## Crystals that contain tin: effective hole mass, mean nearest-neighbour distance, minimum direct gap and formation energy

We calculated the effective hole mass, mean nearest-neighbour distance, minimum direct gap and formation energy of 7 crystals that contain tin with PBEsol in the unnamed code, and the table summarizes the results.

```
crystal	structure	hole mass (mₑ)	mean nearest-neighbour distance (Å)	minimum direct gap (eV)	formation energy (eV/atom)
MgSn2Pb3Te6	C2/m	0.13	3.0926	0.495	-0.412
SnCS4	C2/m	0.20	1.9388	1.028	0.101
IrSnSe	P2_1/c	0.32	2.5141	0.865	-0.436
Mg2Cd3Sn3O8	C2	0.73	2.0652	1.047	-1.424
Ge3Sn9O16	C222	1.19	1.9863	1.390	-1.496
SnTeO4	Pnma	1.77	1.8962	1.569	-0.918
SiSn3O8	C2	2.28	1.8987	2.061	-1.849
```

The mean nearest-neighbour distance is largest for MgSn2Pb3Te6 (3.0926 Å) and smallest for SnTeO4 (1.8962 Å). The minimum direct gap and the mean nearest-neighbour distance tend to move in opposite directions here: a larger minimum direct gap usually comes with a smaller mean nearest-neighbour distance. The trend does not hold for Mg2Cd3Sn3O8 and SnCS4. The minimum direct gap is 1.047 eV for Mg2Cd3Sn3O8 and 1.028 eV for SnCS4, while the mean nearest-neighbour distance is 2.0652 Å and 1.9388 Å respectively, so the mean nearest-neighbour distance of Mg2Cd3Sn3O8 is larger.